## Data on films that contain nitrogen: band gap and ionisation energy

This table collects the calculated band gap and ionisation energy of 9 films that contain nitrogen. All values come from PBEsol calculations carried out in VASP. Each structure had first been relaxed with PBE.

```
crystal	crystal structure	film	band gap (eV)	ionisation energy (eV)
LiSiNO(100)	Pca2_1	5.2 Å	3.43	5.9
AlN(110)	zinc blende	9.3 Å	2.52	5.7
ZnGeN2(010)	Pna2_1	6.5 Å	1.51	6.0
YAl3N4(100)	C2/m	14.8 Å	1.14	3.7
Ga2PN(11-20)	P3m1	7.1 Å	1.00	5.4
YAlN2(11-20)	R3m	5.1 Å	0.96	3.6
Mg2SiSnN4(100)	I-4	4.7 Å	0.72	4.5
YN(110)	rock salt	10.4 Å	0.54	3.0
YSc2GaN4(110)	–	10 Å, Ga at the surface	0.24	4.8
```

- Crystals with a higher ionisation energy tend to have a larger band gap as well.
- Compare YSc2GaN4(110) with YAlN2(11-20): the ionisation energy is 4.8 eV for YSc2GaN4(110) and 3.6 eV for YAlN2(11-20), so higher for YSc2GaN4(110), whereas the band gap of YSc2GaN4(110), 0.24 eV, is smaller than that of YAlN2(11-20), 0.96 eV.
- The ionisation energy of LiSiNO(100), 5.9 eV, is close to that of ZnGeN2(010), 6.0 eV. Their band gaps, however, are 3.43 eV and 1.51 eV.
- The largest band gap in the table belongs to LiSiNO(100), at 3.43 eV, and the smallest to YSc2GaN4(110), at 0.24 eV.
- Averaged over the 4 crystals that contain yttrium, the band gap is 0.72 eV. For the others the mean is 1.84 eV.